For 10 crystals that contain titanium, the table gives the formation energy and mean nearest-neighbour distance obtained from revPBE calculations in GPAW 26.7.0. Unlike the other columns, the mean atomic mass comes from the formula rather than from the calculations.

| crystal | formation energy (eV/atom) | mean nearest-neighbour distance (Å) | mean atomic mass (u) |
|---|---|---|---|
| TiTaC (P3m1) | −0.628 | 2.165 | 80.3 |
| Ti4Cu3Ir (P4/mmm) | −0.268 | 2.691 | 71.8 |
| PbTiO3 (cubic perovskite) | −2.098 | 2.162 | 60.6 |
| PbTiO3 (P4mm) | −2.163 | 1.996 | 60.6 |
| TiFe (CsCl type) | −0.389 | 2.575 | 51.9 |
| TiNbC (P3m1) | −0.594 | 2.161 | 50.9 |
| TiNiSi (half-Heusler) | −0.746 | 2.427 | 44.9 |
| Ti6AlSiC4 (P-6m2) | −0.833 | 2.232 | 32.5 |
| Ti2GeO6 (C222) | −2.421 | 1.799 | 29.4 |
| TiSiO4 (Cmmm) | −2.527 | 1.855 | 23.3 |

- Where the mean nearest-neighbour distance is larger, the formation energy is usually higher too.
- With a mean nearest-neighbour distance of 2.232 Å, Ti6AlSiC4 exceeds TiNbC (2.161 Å) in this respect, yet the formation energy of Ti6AlSiC4, −0.833 eV/atom, is lower than that of TiNbC, −0.594 eV/atom.
- The largest mean nearest-neighbour distance in the table belongs to Ti4Cu3Ir (2.691 Å), the smallest to Ti2GeO6 (1.799 Å).